For 6 crystals that contain calcium, the table reports the maximum atomic spin moment and mean nearest-neighbour distance. These are calculated values: VASP 6.6.1 was used with HSE06 throughout.

```
crystal    structure  max. spin moment of an atom (μB)  mean nearest-neighbour distance (Å)
Ca2ScRuO6       C2/m                             2.187                                2.028
Ca2NiN2       I4/mmm                             1.248                                2.032
Ca2LuRuO6       C2/m                             2.211                                2.044
Ca2YRuO6        C2/m                             2.218                                2.049
Ca2LaRuO6       C2/m                             2.232                                2.073
Ca2RuBiO6      Fm-3m                             2.237                                2.154
```

Ca2RuBiO6 has the largest mean nearest-neighbour distance in this set, 2.154 Å, while Ca2ScRuO6 has the smallest, 2.028 Å. In most cases, a crystal whose maximum atomic spin moment is larger also has a mean nearest-neighbour distance that is larger, although there are exceptions.

Ca2ScRuO6 and Ca2NiN2 go against this tendency. The maximum atomic spin moment of Ca2ScRuO6 (2.187 μB) is larger than that of Ca2NiN2 (1.248 μB), yet its mean nearest-neighbour distance (2.028 Å) is smaller than the mean nearest-neighbour distance of Ca2NiN2 (2.032 Å). The mean nearest-neighbour distance increases step by step along Ca2ScRuO6 2.028 Å, Ca2YRuO6 2.049 Å, Ca2LaRuO6 2.073 Å, where one element is exchanged for the one below it in the same group.